### On the longitudinal speed of sound, shear modulus and transverse speed of sound of crystals of space group Imm2

Here we turn to 11 crystals of space group Imm2. Their longitudinal speed of sound, shear modulus and transverse speed of sound, as listed in the table, come from calculations with PET-OMat-S performed in UPET. As for the mean atomic mass, it follows from the formula alone and is not a product of the calculations.

| crystal | longitudinal speed of sound (km/s) | shear modulus (GPa) | mean atomic mass (u) | transverse speed of sound (km/s) |
|---|---|---|---|---|
| NiPtW | 4.89 | 108 | 146 | 2.5 |
| Ta2GeTe | 4.40 | 66 | 141 | 2.4 |
| ZnCd2Hg2Te5 | 2.95 | 15 | 133 | 1.5 |
| GePb3C2 | 3.48 | 33 | 120 | 2.0 |
| AlGa2Sb2As | 4.35 | 31 | 81 | 2.5 |
| TaNbMoC3 | 7.26 | 175 | 68 | 4.2 |
| LaCeAl2Si2 | 5.47 | 52 | 65 | 3.3 |
| AlGa4AsP4 | 5.89 | 47 | 50 | 3.5 |
| Al2Se2S | 3.81 | 17 | 49 | 2.3 |
| Al3As2P | 6.29 | 42 | 44 | 3.6 |
| TaNbAl2O8 | 7.37 | 87 | 38 | 3.8 |

No crystal in the table exceeds TaNbAl2O8 in longitudinal speed of sound (7.37 km/s), and none falls below ZnCd2Hg2Te5 (2.95 km/s). Crystals with a higher transverse speed of sound tend to have a higher longitudinal speed of sound as well. A comparison of AlGa2Sb2As with Ta2GeTe runs the other way. With 2.5 km/s against 2.4 km/s, the transverse speed of sound of AlGa2Sb2As is higher, while its longitudinal speed of sound, 4.35 km/s against 4.40 km/s, is lower.